Entries: 10 crystals of three elements. For each, Debye temperature and volume per atom as calculated with MACE-MPA-0 (MACE).

| crystal | structure | elastic Debye temperature (K) | volume per atom (Å³) |
|---|---|---|---|
| ZrNbC2 | Pmmn | 721.8 | 12.240 |
| HfTiC2 | P4/mmm | 669.4 | 11.573 |
| RbNbO3 | cubic perovskite | 607.4 | 13.802 |
| MgWN2 | P6_3/mmc | 456.0 | 10.035 |
| YSbO4 | I4_1/amd | 411.1 | 15.173 |
| Fe2Co3Pt3 | P4mm | 368.0 | 13.262 |
| Li5TaS5 | C2/m | 350.6 | 18.452 |
| La4AsN3 | Pm-3m | 349.0 | 21.536 |
| Ta5CoMo4 | P4/mmm | 314.9 | 16.403 |
| LiSbSe2 | Pmmn | 219.9 | 23.795 |

Crystals with a larger volume per atom mostly have a lower Debye temperature. Exception: ZrNbC2 has the larger volume per atom (12.240 Å³ vs 10.035 Å³ for MgWN2), but its Debye temperature is higher (721.8 K vs 456.0 K). Of all entries, LiSbSe2 has the largest volume per atom and MgWN2 the smallest (23.795 Å³ and 10.035 Å³).